**Calculated density, mean nearest-neighbour distance and formation energy of crystals of space group Pm**

Using VASP 6.6.1, the density, mean nearest-neighbour distance and formation energy of 9 crystals of space group Pm were calculated with r2SCAN. The results are set out in the table below. The mean atomic mass needs no calculation of this kind, since it follows from the formula alone. The calculations leave open whether each of these crystals can be made, and some of them have so far existed only on paper.

```
crystal,density (g/cm³),mean nearest-neighbour distance (Å),formation energy (eV/atom),mean atomic mass (u)
WPbO5,8.073,1.92,-1.5834,67.3
ZrHfTi2Si3Ge,6.619,2.56,-0.7960,65.3
Zr2HfMoSi4,7.167,2.55,-0.7125,71.2
Cd5Te3SeS,5.503,2.69,-0.6141,105.6
AlGa2As2N,5.019,2.16,-0.3979,55.0
AlGa7Sb4As4,5.236,2.52,-0.3231,81.4
CoNi3SiGe3,7.791,2.30,-0.2937,60.1
AlGaIn4Sb6,5.375,2.74,-0.2321,107.2
NiCuAg4Sn2,9.610,2.69,0.0807,98.9
```

The density and the formation energy of these crystals do not appear to be related in any clear way. The 3 crystals that contain gallium have a mean density of 5.210 g/cm³, the others one of 7.460 g/cm³.